## Values of work function and density of states near the Fermi level in films with (001) faces

For 12 films with (001) faces, the work function and density of states near the Fermi level were calculated with revPBE in SIESTA 5.4.2 and are given below. The structures used here come from an earlier relaxation with PBEsol.

| crystal | crystal structure | film | work function (eV) | DOS within 0.2 eV of the Fermi level (states/eV per atom) |
|---|---|---|---|---|
| AuPd2(001) | Cmcm | 9.9 Å | 5.0 | 1.19 |
| CoPdSi2(001) | P2_1 | 4.6 Å | 4.5 | 0.52 |
| VO2(001) | P4_2/mnm | 4.2 Å | 4.4 | 0.33 |
| Si(001) | I4_1/amd | 10.5 Å | 4.2 | 0.34 |
| NiSi(001) | Pnma | 11.0 Å | 4.2 | 0.38 |
| Co(001) | fcc | 3.5 Å | 4.1 | 1.14 |
| NbIrSi(001) | Pnma | 3.6 Å | 3.9 | 1.06 |
| YSb(001) | rock salt | 12.2 Å | 3.8 | 0.14 |
| TiSiGe(001) | C2/c | 6.5 Å | 3.6 | 0.94 |
| TiB(001) | Pnma | 4.5 Å | 3.3 | 0.99 |
| Hf2NbN3(001) | Immm | 9.5 Å | 2.8 | 0.49 |
| Zr2AlN3(001) | I4/mmm | 6.7 Å | 1.4 | 0.36 |

In this set, knowing the work function gives no useful indication of the density of states near the Fermi level. AuPd2(001) has the highest density of states near the Fermi level in the table (1.19 states/eV per atom), and YSb(001) has the lowest density of states near the Fermi level (0.14 states/eV per atom).